VASP 6.6.1 calculations at the DD-RSH-CAM level supplied the band gaps of the 15 crystals of three elements collected here. The structures themselves come from an earlier relaxation with r2SCAN+D3(BJ). One column stands apart: the mean atomic mass follows from the composition, not from the calculations.

| crystal | structure | band gap (eV) | mean atomic mass (u) |
|---|---|---|---|
| CSO | R3m | 8.3 | 20.02 |
| SeCO | R3m | 7.1 | 35.66 |
| CdH6C2 | P2_1/c | 6.2 | 15.83 |
| Bi2SeO5 | Aem2 | 4.9 | 72.12 |
| H4C8N | P-1 | 3.0 | 8.78 |
| C8NCl4 | P-1 | 2.8 | 19.38 |
| GaInS2 | C2/m | 2.4 | 62.17 |
| Al2SeS | R3m | 2.3 | 41.25 |
| In4Se3S | P1 | 1.8 | 91.03 |
| PtSnS4 | P2/m | 1.8 | 73.67 |
| In2SeS | R3m | 1.5 | 85.17 |
| AsTeI | P3m1 | 1.3 | 109.81 |
| PTeI | P3m1 | 1.1 | 95.16 |
| WTeS | R3m | 1.0 | 114.50 |
| Bi2Te2Se | R-3m | 0.6 | 150.43 |

Sorting the table by mean atomic mass reveals a broad trend: crystals with a higher mean atomic mass mostly have a smaller band gap. The rule does not hold for every pair. CSO has a higher mean atomic mass than H4C8N (20.02 u against 8.78 u), yet a larger band gap (8.3 eV against 3.0 eV). Bi2Te2Se has the smallest band gap in the set, 0.6 eV, while that of CSO is the largest, at 8.3 eV. Among the 3 crystals that contain oxygen, the mean band gap is 6.8 eV, compared with 2.1 eV among the others.